**Calculated elastic constant C33, density, elastic constant C12 and shear modulus of crystals of four elements**

The table below lists the elastic constant C33, density, elastic constant C12 and shear modulus of 13 crystals of four elements, which we calculate with MACE-MPA-0 in MACE.

```
crystal             C33 (GPa)  density (g/cm³)  C12 (GPa)  shear modulus (GPa)
Sc2AlGaS6 (R3)          137.2             3.20      68.73                 31.8
LiMg2InS4 (I-42m)        64.5             2.67      38.58                 20.3
GaCuTeSe (P4/mmm)        79.8             6.67      57.26                 26.9
Ba2CrSi2O8 (P4bm)       102.6             4.34      86.01                 33.9
LaLuSc2O6 (R3)          162.7             5.68     104.12                 57.0
Hf2NbC2N (P3m1)         504.9            11.34     163.35                174.2
Mg2ZrSnO6 (P4/mmm)      305.8             4.32     163.27                 64.2
KNa2AgO2 (I4mm)          48.0             3.24      15.29                  7.2
AlInB2N4 (P-4m2)        352.2             4.98      59.02                110.0
ZrHf2Nb3N6 (P3m1)       379.6             9.83     198.57                100.7
MgHg3S2O2 (P3m1)        131.4             7.21      35.92                 13.8
BaNiCuP2 (I-4m2)         94.2             5.55      22.60                 35.8
Zn4Cd3HgSe8 (R3m)        87.6             5.52      32.86                 17.0
```

Most crystals that have a higher elastic constant C33 also show a higher shear modulus. One departure is seen for MgHg3S2O2, whose elastic constant C33 of 131.4 GPa is higher than the 79.8 GPa of GaCuTeSe, while its shear modulus of 13.8 GPa is lower than the 26.9 GPa of GaCuTeSe.

For the 3 crystals that contain nitrogen, the mean elastic constant C33 is 412.2 GPa. For all others it is 121.4 GPa. At the top of the range for elastic constant C33 stands Hf2NbC2N with 504.9 GPa. At the bottom stands KNa2AgO2 with 48.0 GPa.